## Computed values for crystals of two elements: density and volume per atom

We calculated the density and volume per atom of 11 crystals of two elements with MACE-MPA-0, using MACE. The results are collected in the table. Do not count the mean atomic mass among the results. You can work it out from the formula.

```
crystal,density (g/cm³),volume per atom (Å³),mean atomic mass (u)
CO2 (fluorite),3.301,7.38,14.7
CoB (Pnma),7.464,7.76,34.9
Zr8O13 (R-3),5.093,14.56,44.7
Sb2O3 (P-3m1),6.665,14.52,58.3
Sc2In (P6_3/mmc),4.857,23.33,68.2
WC (WC type),15.889,10.23,97.9
AgRu3 (P4/mmm),11.521,14.81,102.8
TaS (WC type),11.447,15.45,106.5
EuSe (rock salt),6.684,28.69,115.5
ZrTe2 (Pa-3),6.261,30.63,115.5
WAs (I4_1md),13.404,16.03,129.4
```

In this set, ZrTe2 has the largest volume per atom: 30.63 Å³. CO2 lies at the other end, with 7.38 Å³. A rough rule holds in this set. A higher mean atomic mass tends to come with a larger volume per atom. Treat it as a tendency only. Here is a case that breaks the rule. WC has a mean atomic mass of 97.9 u, Zr8O13 one of 44.7 u. So the mean atomic mass is higher for WC. Its volume per atom is 10.23 Å³, though, and that is smaller than 14.56 Å³ for Zr8O13.